**Computed work function, mean nearest-neighbour distance and density of states near the Fermi level for films with (100) faces that contain molybdenum**

This table collects the work function, mean nearest-neighbour distance and density of states near the Fermi level of 15 films with (100) faces that contain molybdenum. Each value was calculated in GPAW with PBEsol.

| crystal | crystal structure | film | work function (eV) | mean nearest-neighbour distance (Å) | DOS within 0.2 eV of the Fermi level (states/eV per atom) |
|---|---|---|---|---|---|
| W2MoSi6(100) | C2/m | 15.7 Å | 4.524 | 2.565 | 0.340 |
| MoP2(100) | C2/m | 7.4 Å | 4.709 | 2.401 | 0.446 |
| W2MoSi4Ge2(100) | Fmm2 | 9.2 Å | 4.425 | 2.538 | 0.562 |
| TiMoSi2Ge2(100) | C2 | 4.2 Å | 4.631 | 2.557 | 0.488 |
| TiMoC(100) | I-4m2 | 8.5 Å | 4.091 | 2.033 | 0.788 |
| WMoSi2Ge2(100) | – | 8 Å, Ge at the surface | 4.518 | 2.604 | 0.530 |
| W6Mo(100) | C2/m | 9.0 Å | 4.311 | 2.593 | 0.738 |
| W2MoSi5Ge(100) | – | 12 Å, Ge at the surface | 4.660 | 2.514 | 0.364 |
| WMoSi4(100) | Cmmm | 9.1 Å | 4.363 | 2.532 | 0.459 |
| WMo(100) | Cmmm | 7.9 Å | 4.154 | 2.641 | 1.305 |
| Ti2Mo3(100) | – | 13 Å, Ti at the surface | 3.510 | 2.579 | 1.159 |
| W2Mo3(100) | – | 13 Å, Mo at the surface | 4.203 | 2.615 | 0.745 |
| AlW2MoSi5(100) | – | 12 Å, Al at the surface | 4.646 | 2.544 | 0.555 |
| HfMoSi(100) | Pnma | 10.4 Å | 3.415 | 2.552 | 0.645 |
| NbW2Mo2(100) | – | 13 Å, Nb at the surface | 3.750 | 2.661 | 0.719 |

For most pairs of crystals, the one with the larger work function has the lower density of states near the Fermi level. WMo(100) and HfMoSi(100) run against this tendency. WMo(100) has the larger work function of the two (4.154 eV and 3.415 eV), while its density of states near the Fermi level is higher (1.305 states/eV per atom and 0.645 states/eV per atom). A further exception is AlW2MoSi5(100) against WMoSi4(100): its work function is larger (4.646 eV against 4.363 eV), yet its density of states near the Fermi level is higher (0.555 states/eV per atom against 0.459 states/eV per atom). The highest density of states near the Fermi level in the table belongs to WMo(100) (1.305 states/eV per atom), the lowest to W2MoSi6(100) (0.340 states/eV per atom).